### Computed Fermi velocity and volume per atom of crystals of two elements

For 9 crystals of two elements we calculated the Fermi velocity and volume per atom with PBEsol+D3 in GPAW, and the table collects the results.

| crystal | mean Fermi velocity (×10⁵ m/s) | volume per atom (Å³) |
|---|---|---|
| InTe (rock salt) | 10.7 | 28.467 |
| InSe (rock salt) | 9.1 | 23.902 |
| InAs (rock salt) | 8.7 | 22.009 |
| GaAs (rock salt) | 9.7 | 18.442 |
| GaS (P6_3/mmc) | 6.6 | 21.037 |
| GaS (NiAs type) | 7.7 | 17.228 |
| BP (rock salt) | 10.9 | 9.746 |
| InP (rock salt) | 7.6 | 19.849 |
| AlAs (rock salt) | 7.6 | 17.821 |

If you scan the Fermi velocity column, the top value belongs to BP with 10.9 ×10⁵ m/s and the bottom value to GaS (P6_3/mmc) with 6.6 ×10⁵ m/s. Knowing the volume per atom of a crystal here doesn't let you guess its Fermi velocity. There is no clear pattern between them.